The 8 point defects in crystals that contain zinc in this table are compared by defect formation energy and gap between filled and empty levels. The calculations used PBE and were run in GPAW 26.7.0.

| crystal | crystal structure | defect | defect formation energy (eV) | gap between filled and empty levels (eV) |
|---|---|---|---|---|
| MgZn5O6 | P3m1 | O vacancy (site 1 of 6), cell of 35 atoms | 3.740 | 1.19 |
| ZnSe | I-4m2 | Se vacancy, −1% biaxial strain in the (001) plane, cell of 31 atoms | 3.440 | 1.62 |
| ZnO | rock salt | H interstitial, cell of 33 atoms | 1.788 | 0.00 |
| MgZnGe2O6 | Pmc2_1 | Zn vacancy, cell of 39 atoms | 5.470 | 0.02 |
| Zn3HgTe4 | P3m1 | Hg-on-Zn antisite (site 1 of 3), cell of 32 atoms | 0.605 | 0.29 |
| ZnS | P6_3mc | S vacancy (site 2 of 3), cell of 35 atoms | 1.927 | 1.84 |
| Zn4TeSeS2 | Pm | S-on-Se antisite, cell of 32 atoms | -0.100 | 0.81 |
| Mg2ZnS3 | Immm | Zn-on-S antisite (site 2 of 2), cell of 30 atoms | 4.566 | 0.06 |

No crystal in the table exceeds the gap between filled and empty levels of the S vacancy in ZnS, which is 1.84 eV, and none falls below that of the H interstitial in ZnO, which is 0.00 eV. Here the gap between filled and empty levels and the defect formation energy do not vary together in any recognizable way. Energies of the defects refer to the neutral state and to exchange of atoms with the pure elements.